For 9 crystals of space group Cmcm, the following table gives the density of states near the Fermi level, Fermi velocity and volume per atom. These values come from calculations with LDA, carried out in VASP. While the other values are calculated, the mean atomic mass simply follows from the chemical formula of each crystal.

```
crystal  mean atomic mass (u)  DOS within 0.2 eV of the Fermi level (states/eV per atom)  mean Fermi velocity (×10⁵ m/s)  volume per atom (Å³)
NbB                        52                                                        0.2                            6.03                 11.05
TiB                        29                                                        0.6                            3.59                 10.16
BaSn                      128                                                        0.4                            3.18                 36.98
VB                         31                                                        0.3                            3.98                  8.68
HfB                        95                                                        0.6                            3.97                 12.40
WB                         97                                                        0.4                            6.65                 10.16
NiB                        35                                                        0.3                            4.92                  7.66
Co                         59                                                        1.4                            2.73                 10.41
CaSn                       79                                                        0.5                            4.14                 28.35
```

The table suggests that the volume per atom follows the mean atomic mass in the same direction, so that a higher mean atomic mass generally goes along with a larger volume per atom. WB and NbB run against this tendency. WB has the higher mean atomic mass (97 u against 52 u), while its volume per atom of 10.16 Å³ is smaller than the 11.05 Å³ of NbB. A mean volume per atom of 10.02 Å³ is found for the 6 crystals that contain boron, against 25.25 Å³ for all the rest.